This brief covers 13 films with (100) faces. Their electron affinity and ionisation energy, as listed in the table, were calculated with PBEsol in VASP.

```
crystal          crystal structure             film  electron affinity (eV)  ionisation energy (eV)
GaInO3(100)                   C2/m            6.3 Å                   4.858                   6.813
Ga5SbAs4(100)                 Imm2            6.1 Å                   4.803                   4.928
Bi2Se2O(100)                P4/nmm            8.1 Å                   4.486                   5.257
AlGa2N3(100)                Cmc2_1            4.7 Å                   4.076                   5.602
SnPb2TeSe2(100)               Immm            8.7 Å                   3.912                   4.181
Ga3In2As5(100)                  C2           13.9 Å                   3.890                   4.717
GaIn2P3(100)                 I-4m2            4.0 Å                   3.871                   5.341
CsPbBr3(100)                I4/mcm            8.1 Å                   3.502                   6.048
MgSiO3(100)                   C2/m           18.5 Å                   3.310                   7.747
Si5Sn(100)                   I-4m2  4.0 Å, H-capped                   3.294                   4.718
Mg2CdO3(100)                  C2/m           19.8 Å                   3.032                   4.769
RbKS3(100)                  Cmc2_1            7.4 Å                   2.903                   4.558
Na5Br2Cl3(100)                C2/m            4.5 Å                   1.877                   6.532
```

The ionisation energy and the electron affinity of these crystals do not appear to be related in any systematic way. The highest ionisation energy in the table belongs to MgSiO3(100) (7.747 eV). The lowest belongs to SnPb2TeSe2(100) (4.181 eV).